For 6 crystals of space group C2/m that contain cobalt, I calculated the maximum atomic orbital moments with PBEsol+SOC in VASP, and the results are in the table below. Before these calculations, I relaxed the structures with PBEsol. As for the mean atomic mass, that is taken from the formula rather than calculated.

```
crystal   max. orbital moment of an atom (μB)  mean atomic mass (u)
CoRu5Sn6                                 0.11                 106.4
InCo2                                    0.08                  77.6
Cr2CoSe4                                 0.07                  68.4
Co4Ni                                    0.07                  58.9
FeCo3Si2                                 0.06                  48.1
Nb2Co7                                   0.05                  66.5
```

Crystals with a higher mean atomic mass mostly have a larger maximum atomic orbital moment as well, though not in every case. Nb2Co7 doesn't follow this. Its mean atomic mass is higher than that of Co4Ni (66.5 u against 58.9 u), yet its maximum atomic orbital moment, 0.05 μB, is smaller than the 0.07 μB of Co4Ni. CoRu5Sn6 has the largest maximum atomic orbital moment in the table, at 0.11 μB, and Nb2Co7 the smallest, at 0.05 μB.